Each row is one of 10 films with (001) faces. The columns hold minimum direct gap, ionisation energy and electron affinity. The values come from LDA calculations run in VASP. Before these calculations, all structures had been relaxed with PBE.

```
crystal,crystal structure,film,minimum direct gap (eV),ionisation energy (eV),electron affinity (eV)
Ge(001),diamond,"13.0 Å, H-capped",0.46,4.79,4.33
AgCl(001),rock salt,14.0 Å,2.11,5.82,5.06
BaO2(001),I4/mmm,13.8 Å,2.22,4.74,2.52
ScTaO4(001),P2/c,7.7 Å,2.87,6.84,3.97
ZrHfO4(001),P2_1/c,5.4 Å,3.38,7.03,3.65
SiO2(001),P4_12_12,7.1 Å,3.44,8.39,4.96
HfO2(001),Pbca,10.2 Å,3.52,7.60,4.12
Sr2Ca3Br10(001),–,"11 Å, Sr at the surface",3.90,6.21,2.31
LaNbO4(001),I4_1/a,14.7 Å,3.91,7.23,3.41
ZrSiO4(001),I4_1/a,10.6 Å,4.07,7.73,3.78
```

The ionisation energy ranges from 4.74 eV for BaO2(001) to 8.39 eV for SiO2(001). The ionisation energies mostly follow the minimum direct gaps. A crystal with a larger minimum direct gap usually has a higher ionisation energy.

Compare LaNbO4(001) with SiO2(001). The minimum direct gap of LaNbO4(001), 3.91 eV, is larger than the 3.44 eV of SiO2(001). The ionisation energy of LaNbO4(001), 7.23 eV, is lower than the 8.39 eV of SiO2(001). This goes against the tendency. For the 7 crystals that contain oxygen, the ionisation energy averages 7.08 eV. For all others it averages 5.61 eV.